**Crystals of space group Pmn2_1 compared by density of states near the Fermi level, mean nearest-neighbour distance and formation energy**

I ran PBE calculations in GPAW 26.7.0 for 10 crystals of space group Pmn2_1, and the table collects the resulting density of states near the Fermi level, mean nearest-neighbour distance and formation energy. I include the mean atomic mass for reference. It depends only on the formula.

```
crystal   DOS within 0.2 eV of the Fermi level (states/eV per atom)  mean nearest-neighbour distance (Å)  mean atomic mass (u)  formation energy (eV/atom)
HfNiSi2                                                       0.280                               2.4653                    73                      -0.560
InNiCuSn                                                      0.391                               2.6319                    89                       0.055
NiCuAgSn                                                      0.441                               2.6806                    87                       0.005
CoCuSi2                                                       0.399                               2.2983                    45                      -0.197
ZrIrSi2                                                       0.424                               2.5546                    85                      -0.711
Ga2CoCu                                                       0.514                               2.5108                    65                      -0.118
TiPtSi2                                                       0.434                               2.5657                    75                      -0.548
TaNiSi2                                                       0.542                               2.4375                    74                      -0.317
TiPdSi2                                                       0.436                               2.5525                    53                      -0.506
NiIrSi2                                                       0.180                               2.3699                    77                      -0.608
```

The mean nearest-neighbour distance and the mean atomic mass largely move in step: the larger the one, the higher the other, as a rule. The rule does not hold for TiPdSi2 compared with NiIrSi2. Its mean nearest-neighbour distance is larger (2.5525 Å versus 2.3699 Å), but its mean atomic mass is lower (53 u versus 77 u). The largest mean nearest-neighbour distance in the table belongs to NiCuAgSn, at 2.6806 Å, and the smallest to CoCuSi2, at 2.2983 Å.